Maximum shift of a host atom, density of states near the Fermi level and outward shift of the neighbours of point defects in crystals that contain sulfur

Below are calculated values of the maximum shift of a host atom, density of states near the Fermi level and outward shift of the neighbours for 11 point defects in crystals that contain sulfur, obtained with PBE in the unnamed code.

| crystal | crystal structure | defect | max. shift of a host atom (Å) | DOS within 0.4 eV of the Fermi level (states/eV per atom) | mean outward shift of neighbours (Å) |
|---|---|---|---|---|---|
| LaMo6S8 | R-3 | La-on-Mo antisite, cell of 30 atoms | 0.8 | 0.25 | 0.099 |
| Nb4PC2S | P-6m2 | S-on-P antisite, +2.4% biaxial strain in the (0001) plane, cell of 32 atoms | 0.0 | 0.40 | 0.032 |
| Cu6SeS5 | P3m1 | Cu vacancy (site 6 of 6), cell of 35 atoms | 0.1 | 0.41 | -0.017 |
| Lu3ScS4 | Pm-3m | Sc vacancy, cell of 31 atoms | 0.0 | 0.42 | 0.019 |
| LiZr4CuS8 | F-43m | Cu-on-S antisite (next to 1 Li and 3 Zr), cell of 28 atoms | 1.8 | 0.43 | 0.537 |
| ReMoTe2S2 | Imm2 | S vacancy (next to 1 Mo and 2 Re), cell of 23 atoms | 0.1 | 0.47 | -0.034 |
| FeCu2GeS4 | I-42m | Ge vacancy, cell of 31 atoms | 0.1 | 0.48 | 0.044 |
| In2Ni3S2 | R-3m | In vacancy (6-fold site), cell of 27 atoms | 0.1 | 0.51 | 0.126 |
| NbPS | Immm | S-on-P antisite, cell of 30 atoms | 0.1 | 0.54 | 0.030 |
| Co2NiS4 | spinel | Co-on-Ni antisite, cell of 28 atoms | 0.0 | 0.60 | -0.038 |
| NiS | NiAs type | S-on-Ni antisite, cell of 36 atoms | 0.1 | 0.74 | 0.068 |

Sorting the crystals by maximum shift of a host atom gives no clear ordering of the density of states near the Fermi level. For the 3 crystals that contain nickel, the mean density of states near the Fermi level comes to 0.62 states/eV per atom, and for the rest it comes to 0.42 states/eV per atom.